This table covers 9 crystals of three elements. Their density, maximum zone-centre phonon frequency without LO shift, Young's modulus and mean nearest-neighbour distance were calculated with bond-order using LAMMPS 22 Jul 2025.

\begin{tabular}{lrrrrr}
\hline
crystal & structure & density (g/cm³) & max. phonon at Γ, no LO shift (cm⁻¹) & Young's modulus (GPa) & mean nearest-neighbour distance (Å) \\
\hline
ZnCdTe2 & P-4m2 & 5.9 & 236 & 53.11 & 2.67 \\
Zn2CdTe3 & C222\_1 & 5.9 & 239 & 53.82 & 2.65 \\
ZnCdTe2 & R3m & 5.9 & 226 & 49.86 & 2.66 \\
Cd2TeSe & P3m1 & 5.8 & 215 & 47.20 & 2.66 \\
ZnCd3Te4 & P-43m & 5.9 & 220 & 47.20 & 2.71 \\
ZnCdTe2 & P3m1 & 5.9 & 225 & 50.34 & 2.67 \\
Zn4CdTe5 & R3m & 5.9 & 236 & 51.05 & 2.62 \\
ZnCd2Te3 & Cmc2\_1 & 5.9 & 232 & 51.28 & 2.69 \\
Cd2TeSe & P-4m2 & 5.8 & 218 & 49.28 & 2.68 \\
\hline
\end{tabular}

A higher Young's modulus goes, on the whole, with a higher maximum zone-centre phonon frequency without LO shift. Against the trend, ZnCdTe2 (P3m1) combines a higher Young's modulus than ZnCdTe2 (R3m) (50.34 GPa versus 49.86 GPa) with a lower maximum zone-centre phonon frequency without LO shift (225 cm⁻¹ versus 226 cm⁻¹).